### Table of minimum optical phonon frequency, Drude plasma energy and elastic constant C44 for crystals of three elements

This table lists the minimum optical phonon frequency, Drude plasma energy and elastic constant C44 of 14 crystals of three elements, calculated with r2SCAN in the unnamed code.

| crystal | structure | min. optical phonon at Γ (cm⁻¹) | Drude plasma energy (eV) | C44 (GPa) |
|---|---|---|---|---|
| TaW2Mo | P4/mmm | 150 | 6.81 | 110.0 |
| Cu2PtRh | P4mm | 109 | 5.52 | 115.4 |
| AlCuAg2 | P3m1 | 57 | 7.14 | 34.0 |
| AlCuAu2 | I-4m2 | 79 | 6.73 | 41.6 |
| VWC2 | P-3m1 | 188 | 5.02 | 252.9 |
| Ta2AlCu | P4/mmm | 95 | 4.91 | 123.0 |
| PtRhRu2 | P4mm | 111 | 8.24 | 183.1 |
| YTiSn | P4/nmm | 86 | 2.39 | 43.4 |
| LaMg2Ge2 | P-3m1 | 107 | 4.21 | 33.3 |
| NbWSi4 | P4/mmm | 169 | 3.82 | 213.2 |
| AlCuIr | P3m1 | 94 | 5.70 | 60.3 |
| Ta2WN3 | P-6 | 138 | 4.25 | 164.6 |
| Ta2CuRu | I4/mmm | 112 | 5.74 | 108.9 |
| LaSi2Ge2 | P-3m1 | 94 | 5.42 | 61.9 |

In most cases, the crystals with a higher elastic constant C44 also show a higher minimum optical phonon frequency. Not every pair fits. The elastic constant C44 of Ta2AlCu is higher than that of Ta2CuRu (123.0 GPa against 108.9 GPa), and still the minimum optical phonon frequency of Ta2AlCu is lower (95 cm⁻¹ against 112 cm⁻¹). The elastic constant C44 ranges from 33.3 GPa for LaMg2Ge2 up to 252.9 GPa for VWC2. The 4 crystals that contain tungsten have a mean elastic constant C44 of 185.2 GPa, the others one of 80.5 GPa.